This table gives calculated values of Fermi velocity and density of states near the Fermi level for 8 crystals that contain gold. The calculations were done with AM05 in VASP 6.6.1. Before these calculations, the crystal structures were relaxed with a different method, PBEsol. The mean atomic mass is included for comparison. It follows from the formula rather than from the calculations.

| crystal | mean Fermi velocity (×10⁵ m/s) | mean atomic mass (u) | DOS within 0.2 eV of the Fermi level (states/eV per atom) |
|---|---|---|---|
| LaNbCoAu (Amm2) | 2.986 | 121.93 | 0.88 |
| AgAuPt2 (P2/m) | 6.230 | 173.75 | 0.49 |
| AlCu2Au (Pmmm) | 9.541 | 87.76 | 0.31 |
| AuPd (R-3m) | 5.171 | 151.69 | 0.65 |
| LaHfCoAu (Amm2) | 3.403 | 143.33 | 0.81 |
| CuAuSn2 (P-3m1) | 11.423 | 124.48 | 0.32 |
| LaZrCoAu (Amm2) | 3.254 | 121.51 | 0.88 |
| AuPt (P4/mmm) | 5.051 | 196.03 | 0.82 |

There is a tendency here: the higher the density of states near the Fermi level, the lower the Fermi velocity. It does not hold for every pair. Compared with AlCu2Au, CuAuSn2 has the higher density of states near the Fermi level (0.32 states/eV per atom against 0.31 states/eV per atom), yet its Fermi velocity of 11.423 ×10⁵ m/s is higher than the 9.541 ×10⁵ m/s of AlCu2Au. The mean Fermi velocity is 3.214 ×10⁵ m/s for the 3 crystals that contain lanthanum, and 7.483 ×10⁵ m/s for those that do not.